# Maximum zone-centre phonon frequency without LO shift and volume per atom of crystals that contain lead

For 20 crystals that contain lead we calculated the maximum zone-centre phonon frequency without LO shift and volume per atom with PBEsol, using the unnamed code, and the results are collected in the table below.

| crystal | structure | max. phonon at Γ, no LO shift (cm⁻¹) | volume per atom (Å³) |
|---|---|---|---|
| HgPb2Te2Se | I4/mmm | 161 | 30.5 |
| GeSn2Pb5 | P3m1 | 168 | 37.1 |
| Cd2PbTe2Se | Cm | 176 | 34.2 |
| MgPbSeS | P4/mmm | 192 | 23.8 |
| MgCdPb2Sb4 | I-4 | 253 | 35.9 |
| Cd2SnPbS4 | Cmmm | 257 | 22.1 |
| KPbAs | P4_2/mmc | 302 | 34.5 |
| Al7Pb | P4/mmm | 302 | 18.4 |
| MgBePb2As4 | I-4 | 504 | 25.8 |
| Si3Sn2Pb3 | P3m1 | 513 | 27.7 |
| Na2PbO2 | P2_12_12_1 | 529 | 16.7 |
| Sr2FePbO6 | I4/m | 557 | 12.8 |
| ZrHf2Pb3O9 | Pmm2 | 724 | 14.2 |
| Ba2TiPbO6 | Fm-3m | 731 | 13.9 |
| SiSnPb2O8 | Immm | 731 | 12.0 |
| ScTaPb2O6 | Pmm2 | 741 | 13.5 |
| Ti2SnPb3O9 | Cmmm | 773 | 12.6 |
| ZrTiPb2O6 | Amm2 | 788 | 13.5 |
| HfTiPb2O6 | I4mm | 807 | 13.2 |
| WPb2O5 | C2/m | 929 | 17.4 |

Of all the crystals listed, GeSn2Pb5 has the largest volume per atom (37.1 Å³) and SiSnPb2O8 the smallest (12.0 Å³). The volume per atom and the maximum zone-centre phonon frequency without LO shift broadly move in opposite directions: a larger volume per atom usually comes with a lower maximum zone-centre phonon frequency without LO shift.

WPb2O5 and Sr2FePbO6 go against this tendency: with a volume per atom of 17.4 Å³, WPb2O5 exceeds Sr2FePbO6 (12.8 Å³) in this respect, yet its maximum zone-centre phonon frequency without LO shift, 929 cm⁻¹, is higher than that of Sr2FePbO6, 557 cm⁻¹. The 10 crystals that contain oxygen have a mean volume per atom of 14.0 Å³, compared with 29.0 Å³ for the others.